### Table of density of states near the Fermi level and Fermi velocity for crystals that contain tin

For this part of the report, 13 crystals that contain tin were calculated with PW91 in FLEUR MaX-R8.1, and their density of states near the Fermi level and Fermi velocity are given in the table. Before these calculations, all structures had been relaxed with PBEsol. The mean atomic mass in the table was not a result of the calculations but followed directly from the formula of each crystal.

<table>
<tr><th>crystal</th><th>structure</th><th>DOS within 0.2 eV of the Fermi level (states/eV per atom)</th><th>mean Fermi velocity (×10⁵ m/s)</th><th>mean atomic mass (u)</th></tr>
<tr><td>AuSn</td><td>NiAs type</td><td>0.3</td><td>11.532</td><td>157.84</td></tr>
<tr><td>MnPtSn</td><td>half-Heusler</td><td>0.6</td><td>5.119</td><td>122.91</td></tr>
<tr><td>MnAgPtSn</td><td>F-43m</td><td>0.4</td><td>6.279</td><td>119.15</td></tr>
<tr><td>CdSnSb2</td><td>P3m1</td><td>0.3</td><td>3.440</td><td>118.66</td></tr>
<tr><td>Ni2AuSn</td><td>Heusler</td><td>0.5</td><td>6.816</td><td>108.27</td></tr>
<tr><td>Ni2WSn</td><td>Heusler</td><td>1.1</td><td>2.740</td><td>104.98</td></tr>
<tr><td>NiAg2Sn</td><td>F-43m</td><td>0.4</td><td>8.016</td><td>98.29</td></tr>
<tr><td>CuAgSn</td><td>I4mm</td><td>0.3</td><td>10.545</td><td>96.71</td></tr>
<tr><td>NaSn2</td><td>I4/mmm</td><td>0.5</td><td>8.255</td><td>86.80</td></tr>
<tr><td>Ni2RuSn</td><td>Heusler</td><td>1.2</td><td>1.592</td><td>84.29</td></tr>
<tr><td>NiCu2Sn</td><td>F-43m</td><td>0.4</td><td>8.675</td><td>76.12</td></tr>
<tr><td>Ni3Sn</td><td>Fm-3m</td><td>0.7</td><td>4.861</td><td>73.70</td></tr>
<tr><td>Fe3Sn</td><td>Fm-3m</td><td>0.9</td><td>3.322</td><td>71.56</td></tr>
</table>

I found that a higher density of states near the Fermi level usually went together with a lower Fermi velocity. An exception to this was NaSn2: its density of states near the Fermi level (0.5 states/eV per atom) was higher than that of CdSnSb2 (0.3 states/eV per atom), but its Fermi velocity (8.255 ×10⁵ m/s) was higher than that of CdSnSb2 (3.440 ×10⁵ m/s). The highest Fermi velocity in the table was found for AuSn, at 11.532 ×10⁵ m/s, while the lowest Fermi velocity was that of Ni2RuSn, at 1.592 ×10⁵ m/s.